# Calculated band gap and electron affinity of films that contain selenium

The band gap and electron affinity of 6 films that contain selenium were calculated with rev-vdW-DF2 in VASP, and the results are collected in the following table.

```
crystal        crystal structure                     film  band gap (eV)  electron affinity (eV)
CdPb2Se3(110)                  –  13 Å, Cd at the surface           0.19                   5.099
GePb2Se3(110)                  –  13 Å, Ge at the surface           0.50                   4.935
SnPb2Se3(110)                  –  13 Å, Sn at the surface           0.73                   4.397
SnSe(110)              rock salt                   12.6 Å           0.43                   4.173
PbSe(110)                      –  13 Å, Pb at the surface           0.83                   4.067
Sn2SeS(001)                    –   12 Å, S at the surface           0.73                   3.789
```

Of all the crystals in the table, PbSe(110) has the largest band gap, 0.83 eV, and CdPb2Se3(110) the smallest, 0.19 eV. The band gap and the electron affinity tend to move in opposite directions: where the band gap is larger, the electron affinity is usually smaller. One exception is GePb2Se3(110) compared with SnSe(110). Its band gap of 0.50 eV exceeds the 0.43 eV of SnSe(110), while its electron affinity of 4.935 eV is larger than the 4.173 eV of SnSe(110).